**Calculated formation energy, density of states near the Fermi level and Fermi velocity of crystals that contain magnesium**

We report calculated formation energy, density of states near the Fermi level and Fermi velocity for 6 crystals that contain magnesium. Calculations used LDA in CP2K.

| crystal | structure | formation energy (eV/atom) | DOS within 0.2 eV of the Fermi level (states/eV per atom) | mean Fermi velocity (×10⁵ m/s) |
|---|---|---|---|---|
| MgHgTeSe | P4/mmm | -0.52 | 0.275 | 7.750 |
| MgZnTe2 | R-3m | -0.44 | 0.311 | 4.617 |
| MgAgBi | half-Heusler | -0.16 | 0.211 | 8.623 |
| MgGaCu2 | I-4m2 | -0.06 | 0.290 | 9.099 |
| MgNi | CsCl type | 0.01 | 0.576 | 4.277 |
| MgAl2Ga | I-4m2 | 0.03 | 0.360 | 12.545 |

Among the listed crystals, formation energy is highest for MgAl2Ga (0.03 eV/atom) and lowest for MgHgTeSe (-0.52 eV/atom). In most cases the formation energy is higher where the density of states near the Fermi level is higher. For MgHgTeSe and MgAgBi the trend does not hold: MgHgTeSe has the higher density of states near the Fermi level (0.275 states/eV per atom, 0.211 states/eV per atom for MgAgBi), and its formation energy of -0.52 eV/atom is lower than the -0.16 eV/atom of MgAgBi.